The table below lists the calculated density, mean nearest-neighbour distance and band gap of 16 crystals of three elements, obtained with LDA in SIESTA. Only the mean atomic mass was obtained without calculation, simply from the formula.

| crystal | density (g/cm³) | mean nearest-neighbour distance (Å) | band gap (eV) | mean atomic mass (u) |
|---|---|---|---|---|
| Ca2TeSe (P-6m2) | 4.313 | 3.00 | 1.492 | 71.68 |
| GeSb2Te4 (I-4m2) | 6.366 | 2.97 | 0.000 | 118.08 |
| PbSnS2 (R-3m) | 6.617 | 2.89 | 0.000 | 97.51 |
| Au2PdSn (Heusler) | 14.987 | 2.81 | 0.000 | 154.77 |
| LiInAg2 (Heusler) | 8.420 | 2.79 | 0.000 | 84.38 |
| Mg5Se4S (Immm) | 4.013 | 2.66 | 1.791 | 46.95 |
| SnSeS (P6_3mc) | 5.420 | 2.64 | 0.248 | 76.58 |
| HfTeS (P6_3mc) | 7.822 | 2.63 | 0.000 | 112.72 |
| BiSbS3 (C2/m) | 6.160 | 2.60 | 0.148 | 85.38 |
| WMo3Se8 (Pm) | 7.627 | 2.54 | 0.000 | 91.95 |
| AlSiTe (R-3m) | 3.820 | 2.49 | 0.737 | 60.89 |
| CdZnS2 (R3m) | 4.684 | 2.36 | 1.440 | 60.48 |
| AgBiO2 (C2/m) | 8.282 | 2.07 | 0.773 | 87.21 |
| TaIrO4 (P2_1/c) | 12.245 | 2.00 | 0.180 | 72.86 |
| ZrSi3C4 (P3m1) | 3.993 | 1.92 | 0.475 | 27.94 |
| HfMoO5 (Pm) | 6.468 | 1.88 | 0.000 | 50.63 |

Band gap and mean atomic mass tend to move in opposite directions here, a larger band gap mostly coming with a lower mean atomic mass. AgBiO2 runs against this trend. Its band gap is larger than that of HfMoO5 (0.773 eV against 0.000 eV), yet its mean atomic mass is higher (87.21 u against 50.63 u).